The mean nearest-neighbour distance and band gap in the following table were computed in the unnamed plane-wave code with r2SCAN+D3(BJ)-ATM, for 16 films that contain oxygen.

| crystal | crystal structure | film | mean nearest-neighbour distance (Å) | band gap (eV) |
|---|---|---|---|---|
| GeO2(110) | rutile | 6.3 Å | 1.811 | 2.6 |
| TiIrO4(100) | Cmmm | 6.4 Å | 1.893 | 0.0 |
| HfO2(101) | P4_2/nmc | 5.8 Å | 2.082 | 4.8 |
| VO2(110) | P4_2/mnm | 6.4 Å | 1.803 | 0.0 |
| LaBiO4(001) | C2/c | 4.1 Å | 2.146 | 1.6 |
| BiVO4(101) | I4_1/a | 14.0 Å | 1.798 | 2.6 |
| MoO2(111) | fluorite | 8.5 Å | 2.101 | 1.1 |
| Mg4Zn3O7(100) | C2/m | 9.5 Å | 2.027 | 2.2 |
| Li2MgZrO4(100) | I-4m2 | 8.4 Å | 2.041 | 4.3 |
| Na2LiRh3O6(010) | C2/m | 4.7 Å | 2.061 | 0.0 |
| LaTiO3(100) | Pnma | 5.6 Å | 2.005 | 0.0 |
| Li2O(311) | antifluorite | 5.5 Å | 1.766 | 2.6 |
| In2O3(010) | Pbcn | 8.3 Å | 2.100 | 0.8 |
| TiO2(101) | I4_1/amd | 3.5 Å | 1.828 | 3.5 |
| LiTaO3(11-20) | R3c | 5.2 Å | 1.859 | 4.5 |
| Mg3Cd2O5(010) | Immm | 4.4 Å | 2.141 | 2.2 |

Knowing the mean nearest-neighbour distance of one of these crystals doesn't tell you much about its band gap. The mean nearest-neighbour distance is almost the same for VO2(110) and BiVO4(101), 1.803 Å and 1.798 Å, while the band gap differs clearly, 0.0 eV against 2.6 eV.